The lattice parameter a, maximum zone-centre phonon frequency without LO shift, density and minimum optical phonon frequency of 7 crystals of space group I4/mcm that contain aluminium appear in the table that follows. They come from calculations with SevenNet-l3i5, carried out in SevenNet.

| crystal | a (Å) | max. phonon at Γ, no LO shift (cm⁻¹) | density (g/cm³) | min. optical phonon at Γ (cm⁻¹) |
|---|---|---|---|---|
| ScAlO3 | 5.165 | 857 | 4.15 | -293.7 |
| YAlO3 | 5.250 | 744 | 5.26 | -171.2 |
| Al5Ru | 6.371 | 398 | 3.89 | 89.9 |
| Al5Co | 6.199 | 408 | 3.45 | 104.4 |
| Al5Ni | 6.227 | 411 | 3.42 | 105.3 |
| AlInO3 | 5.286 | 852 | 6.22 | -261.9 |
| Th2Al | 7.756 | 233 | 9.65 | 46.3 |

The largest lattice parameter a in the table belongs to Th2Al, at 7.756 Å, and the smallest to ScAlO3, at 5.165 Å. As a general tendency, where the maximum zone-centre phonon frequency without LO shift is higher, the lattice parameter a is smaller. Compare Al5Ni with Al5Co. The maximum zone-centre phonon frequency without LO shift of Al5Ni is higher (411 cm⁻¹ against 408 cm⁻¹), while its lattice parameter a is larger (6.227 Å against 6.199 Å). The 3 crystals that contain oxygen have a mean lattice parameter a of 5.234 Å, while the others average 6.638 Å. If any of the tabulated phonon frequencies is negative, we conclude that the structure is not stable in this form, since a negative value here represents an imaginary frequency.